Calculated formation energy and mean nearest-neighbour distance of crystals of four elements

Listed below are 9 crystals of four elements together with their formation energy and mean nearest-neighbour distance, as calculated in SIESTA 5.4.2 at the LDA level.

| crystal | formation energy (eV/atom) | mean nearest-neighbour distance (Å) |
|---|---|---|
| ScTaSn2O6 (Pmm2) | -2.731 | 2.002 |
| Sc2Cd3SnO8 (Cm) | -2.305 | 2.064 |
| BaGeCO (P3m1) | -0.709 | 2.080 |
| Sr2CaMoO6 (Fm-3m) | -3.133 | 2.121 |
| ScGaInN3 (P3m1) | -1.054 | 2.194 |
| PtRuSiGe (Pmn2_1) | -0.514 | 2.448 |
| Mo4TeSe6S (Pm) | -0.718 | 2.508 |
| ZrHfTa2Si2 (Fmm2) | -0.710 | 2.630 |
| Mg2In2HgSn (Pm) | -0.153 | 3.020 |

For the formation energy, the extremes are Mg2In2HgSn (-0.153 eV/atom) and Sr2CaMoO6 (-3.133 eV/atom), the former being the highest and the latter the lowest. The formation energy and the mean nearest-neighbour distance tend to rise together: a higher formation energy mostly goes with a larger mean nearest-neighbour distance.

The trend does not hold for Sc2Cd3SnO8 and Sr2CaMoO6. Although the formation energy of Sc2Cd3SnO8 is higher (-2.305 eV/atom against -3.133 eV/atom), its mean nearest-neighbour distance of 2.064 Å is smaller than the 2.121 Å of Sr2CaMoO6. BaGeCO also departs from the pattern when set against ScGaInN3: its formation energy is higher (-0.709 eV/atom against -1.054 eV/atom), yet its mean nearest-neighbour distance is smaller (2.080 Å against 2.194 Å). If we separate out the 4 crystals that contain oxygen, their mean formation energy comes to -2.220 eV/atom, compared with -0.630 eV/atom for the rest. Compare BaGeCO and ZrHfTa2Si2: their formation energies are almost equal, at -0.709 eV/atom and -0.710 eV/atom, whereas their mean nearest-neighbour distances differ markedly, at 2.080 Å and 2.630 Å.